In the following table, 11 crystals of space group Imm2 are compared by their minimum direct gaps, as calculated with PBEsol in FLEUR MaX-R8.1. No calculation is involved in the mean atomic mass, which is obtained from the formula of each crystal.

```
crystal,mean atomic mass (u),minimum direct gap (eV)
MgZn2O3,34,1.425
Al3AsP2,36,1.458
Sr2Ca2Sb2O,74,0.932
AlIn2SbP2,73,0.302
AlIn2Sb3,104,0.196
Al3SbAs2,59,0.989
Hg3Pb2Te4Se,161,0.611
Al2In3As5,77,0.405
Ga3AsP2,58,1.295
Zn2HgS3,71,0.925
In3AsP2,80,0.216
```

Crystals with a higher mean atomic mass generally have a smaller minimum direct gap. Compared with AlIn2SbP2, Hg3Pb2Te4Se has a higher mean atomic mass (161 u versus 73 u) but a larger minimum direct gap (0.611 eV versus 0.302 eV), contrary to the general pattern. Sr2Ca2Sb2O and AlIn2SbP2 have nearly the same mean atomic mass (74 u and 73 u), but their minimum direct gap differs clearly: 0.932 eV against 0.302 eV. Along Al3AsP2 1.458 eV, Ga3AsP2 1.295 eV, In3AsP2 0.216 eV, where a single element is exchanged for the one below it in the periodic table, every step brings a decrease in minimum direct gap.